**Calculated surface energy and minimum direct gap for films that contain fluorine**

The table below lists the surface energy and minimum direct gap of 13 films that contain fluorine, all calculated with r2SCAN in VASP.

```
crystal         crystal structure    film  surface energy (J/m²)  minimum direct gap (eV)
NaBF4(001)                   Cmcm  13.8 Å                  0.192                      9.2
YOF(100)                   P4/nmm   5.7 Å                  1.258                      4.4
LaOF(0001)                   R-3m  13.4 Å                  0.920                      4.5
BeF2(0001)                 P3_121   8.8 Å                  0.950                      8.0
Li2SnF6(10-10)              P-31m  17.5 Å                  0.389                      6.4
Cs2PtH3F3(110)               Fmm2   6.2 Å                  0.170                      3.1
CaZnBiF(100)               P4/nmm   4.2 Å                  0.409                      0.4
K2SiF6(110)                 Fm-3m   8.6 Å                  0.234                      7.9
CaClF(11-20)             P6_3/mmc   5.9 Å                  0.680                      5.7
LuOF(0001)                   R-3m  12.4 Å                  1.197                      5.4
CsKF2(110)                 P4/mmm   5.7 Å                  0.126                      5.1
BaCdSbF(100)               P4/nmm   6.8 Å                  0.589                      0.7
KSrCO3F(11-20)              P-6m2   5.2 Å                  0.507                      4.2
```

In this table I can't see any clear relation between minimum direct gap and surface energy. With a minimum direct gap of 8.0 eV for BeF2(0001) and 7.9 eV for K2SiF6(110), the two are close in that respect, yet the surface energy is quite different (0.950 J/m² versus 0.234 J/m²).